# Table of distance to the site's neighbours and change in volume per atom for point defects in crystals that contain vanadium

Calculations with BEEF-vdW in VASP give the distance to the site's neighbours and change in volume per atom of the 6 point defects in crystals that contain vanadium shown in the table.

| crystal | crystal structure | defect | mean distance to neighbours (Å) | change in volume (%) |
|---|---|---|---|---|
| V3Sn | Pm-3n | 16.7% Mo | 2.897 | 1.60 |
| VIr | P4/mmm | Nb-doped, cell of 32 atoms | 2.772 | 1.07 |
| V3Cu2 | I4/mmm | Zn-doped, cell of 25 atoms | 2.759 | 0.68 |
| V3Ge | Pm-3n | Sn-doped, cell of 32 atoms | 2.758 | 1.69 |
| V3Co | Pm-3n | Cu-doped, cell of 32 atoms | 2.635 | 0.55 |
| VB2 | P6/mmm | Hf-doped, cell of 24 atoms | 2.374 | 3.79 |

The distance to the site's neighbours and the change in volume per atom show no clear relation in this table. Of all entries, Hf-doped VB2 has the largest change in volume per atom (3.79 %) and Cu-doped V3Co the smallest (0.55 %).